# Minimum optical phonon frequency and volume per atom of crystals that contain nickel

For 13 crystals that contain nickel, the minimum optical phonon frequency and volume per atom below were computed with EAM using LAMMPS.

```
crystal	min. optical phonon at Γ (cm⁻¹)	volume per atom (Å³)
FeNiPdPt (Pmmm)	117.48	12.87
FeCo2Ni (R-3m)	86.60	11.15
FeNi2Pt (Pmmm)	71.43	11.53
FeCoNi (P2/m)	97.62	11.21
Fe5Co4Ni (P4/mmm)	88.08	11.40
CoNi2Pt2 (Imm2)	76.07	12.40
Co2Ni3Cu3 (P-4m2)	142.41	11.27
Co10NiPd5 (Pm)	73.16	12.42
NiCu9Pt2 (Cmmm)	58.21	11.66
CoNiPdPt (Pmmm)	120.95	12.86
Ni5Au3 (I4/mmm)	22.38	13.32
CoNiCu (C2/m)	108.53	11.26
Fe3Ni2 (Fmmm)	-26.45	11.26
```

The volume per atom is largest for Ni5Au3, at 13.32 Å³, and smallest for FeCo2Ni, at 11.15 Å³. In this table, minimum optical phonon frequency and volume per atom show no clear relation. Averaged over the 3 crystals that contain palladium, the volume per atom is 12.72 Å³, against 11.65 Å³ for the remainder. In the phonon table, negative values mark imaginary frequencies, and any such value means the structure is unstable in this form.